This data set lists the density of states near the Fermi level and surface energy of 11 films that contain iron, all calculated with PBEsol in GPAW 26.7.0.

| crystal | crystal structure | film | DOS within 0.2 eV of the Fermi level (states/eV per atom) | surface energy (J/m²) |
|---|---|---|---|---|
| FeCoB2(010) | Pmc2_1 | 7.8 Å | 0.78 | 3.486 |
| FeNiB2(010) | Amm2 | 8.6 Å | 0.57 | 3.299 |
| MnFe2(10-10) | P-3m1 | 13.6 Å | 1.20 | 3.165 |
| Fe2C(001) | Pnnm | 5.6 Å | 0.88 | 2.945 |
| Fe2CoNi(100) | Pmma | 7.0 Å | 1.17 | 2.781 |
| Fe2Ni3(100) | C2/m | 7.2 Å | 1.05 | 2.758 |
| FeNi2Pd(100) | I4/mmm | 7.3 Å | 1.08 | 2.393 |
| FeCo2Ni3(100) | C2/m | 8.0 Å | 1.13 | 2.359 |
| FeGe(001) | P2_13 | 9.2 Å | 0.98 | 1.726 |
| Fe2AsI(11-20) | P-6m2 | 5.6 Å | 0.69 | 0.969 |
| Fe2TeSe(11-20) | P-6m2 | 7.8 Å | 1.13 | 0.789 |

Among the crystals listed, the highest density of states near the Fermi level belongs to MnFe2(10-10) (1.20 states/eV per atom) and the lowest density of states near the Fermi level to FeNiB2(010) (0.57 states/eV per atom). The surface energies do not follow the densities of states near the Fermi level in any clear way across this set.